## Computed estimated Vickers hardness, Poisson's ratio and elastic constant C12 in crystals that contain phosphorus

This table gives calculated values of the estimated Vickers hardness, Poisson's ratio and elastic constant C12 for 7 crystals that contain phosphorus. The calculations used WC as implemented in SIESTA.

| crystal | estimated Vickers hardness (GPa) | Poisson's ratio | C12 (GPa) |
|---|---|---|---|
| In4Sb3P (P-4m2) | 3.4 | 0.2968 | 24 |
| In2AsP (P3m1) | 4.3 | 0.2996 | 46 |
| InP (wurtzite) | 4.8 | 0.2921 | 48 |
| InP (zinc blende) | 4.8 | 0.2934 | 52 |
| AlP (zinc blende) | 6.9 | 0.2709 | 64 |
| Ga2AsP (P3m1) | 7.0 | 0.2452 | 48 |
| GaP (zinc blende) | 8.1 | 0.2381 | 59 |

Among these crystals, the Poisson's ratio is highest for In2AsP and lowest for GaP, at 0.2996 and 0.2381 respectively. There is a tendency for the estimated Vickers hardness to be lower where the Poisson's ratio is higher. The trend does not hold everywhere. Compared with In4Sb3P, In2AsP has a higher Poisson's ratio (0.2996 against 0.2968), but its estimated Vickers hardness is higher (4.3 GPa against 3.4 GPa).